None of the numbers in this table were measured. They are the formation energy, volume per atom and maximum atomic spin moment of 16 crystals that contain platinum, computed with PBE in VASP.

\begin{tabular}{lrrrr}
\hline
crystal & structure & formation energy (eV/atom) & volume per atom (Å³) & max. spin moment of an atom (μB) \\
\hline
Cr9PtOs5 & Cmm2 & 0.106 & 13.16 & 1.0 \\
FeCoNiPt & R3m & 0.013 & 12.64 & 2.7 \\
Co2Ni9Pt & P-3m1 & -0.009 & 11.36 & 1.8 \\
Fe2Pt & CdI2 type & -0.015 & 13.60 & 2.8 \\
CoNi9Pt2 & P4/mmm & -0.042 & 11.78 & 1.9 \\
Fe2Co3Pt2 & I4/mmm & -0.044 & 12.74 & 2.8 \\
Ni3PdPt4 & P4mm & -0.044 & 13.93 & 0.8 \\
GaFe6Pt & P4/mmm & -0.089 & 12.49 & 2.6 \\
MnFePdPt & P4mm & -0.119 & 14.72 & 3.8 \\
LaCo9Pt2 & P4/mbm & -0.126 & 13.46 & 1.7 \\
FeCoPt2 & Pmmm & -0.164 & 13.77 & 3.0 \\
MgMnPt4 & I4/mcm & -0.197 & 16.19 & 3.4 \\
Ba3Co4Pt4 & Cmcm & -0.219 & 22.00 & 1.7 \\
Fe2Pt3 & I4/mmm & -0.226 & 14.31 & 3.0 \\
MnFePt6 & P4/mmm & -0.281 & 15.05 & 3.8 \\
NiPtSi3 & Pnma & -0.381 & 14.61 & 0.0 \\
\hline
\end{tabular}

There is a general tendency in the table for a larger volume per atom to go along with a lower formation energy. The tendency does not hold everywhere. Compared with CoNi9Pt2, Cr9PtOs5 has a larger volume per atom (13.16 Å³ against 11.78 Å³) but a higher formation energy (0.106 eV/atom against −0.042 eV/atom). Of all the crystals in the table, Cr9PtOs5 has the highest formation energy, at 0.106 eV/atom, and NiPtSi3 has the lowest, at −0.381 eV/atom. The crystals MnFePdPt and NiPtSi3 have nearly the same volume per atom, 14.72 Å³ and 14.61 Å³, yet their formation energy differs clearly: −0.119 eV/atom against −0.381 eV/atom.